This table covers 15 films that contain phosphorus. It shows mean nearest-neighbour distance and surface energy. These were computed with PET-OMAD-S, using UPET.

| crystal | crystal structure | film | mean nearest-neighbour distance (Å) | surface energy (J/m²) |
|---|---|---|---|---|
| Ga2PN(11-20) | P3m1 | 3.6 Å | 1.9441 | 0.406 |
| CdSnP2(11-20) | P3m1 | 6.2 Å | 2.4748 | 0.559 |
| AlIn3As2P2(010) | Cm | 4.1 Å | 2.4423 | 0.564 |
| In5P3N2(100) | Imm2 | 3.9 Å | 2.2411 | 0.612 |
| AlIn4AsP4(11-20) | R3m | 8.3 Å | 2.4803 | 0.662 |
| AlGaAsP(11-20) | P3m1 | 3.9 Å | 2.3417 | 0.676 |
| Al2GaIn3As3P3(010) | Cm | 18.4 Å | 2.4209 | 0.733 |
| AlInP2(11-20) | R3m | 8.1 Å | 2.3864 | 0.797 |
| BeCdSn2P4(100) | I-4 | 8.5 Å | 2.3327 | 0.811 |
| Sr2Cu6P5(101) | I4/mmm | 12.2 Å | 2.4204 | 0.905 |
| AlB3As2P2(11-20) | R3m | 6.8 Å | 1.9976 | 1.168 |
| AlGa4P5(100) | I-4 | 8.7 Å | 2.3626 | 1.223 |
| NbPS(001) | Immm | 17.9 Å | 2.4429 | 1.417 |
| MoP(11-20) | WC type | 9.6 Å | 2.4051 | 2.549 |
| CoWP(001) | Pnma | 10.0 Å | 2.2409 | 2.611 |

Sorting by surface energy gives no clear order in mean nearest-neighbour distance. The two look unrelated in this set. The surface energy ranges from 0.406 J/m² for Ga2PN(11-20) to 2.611 J/m² for CoWP(001).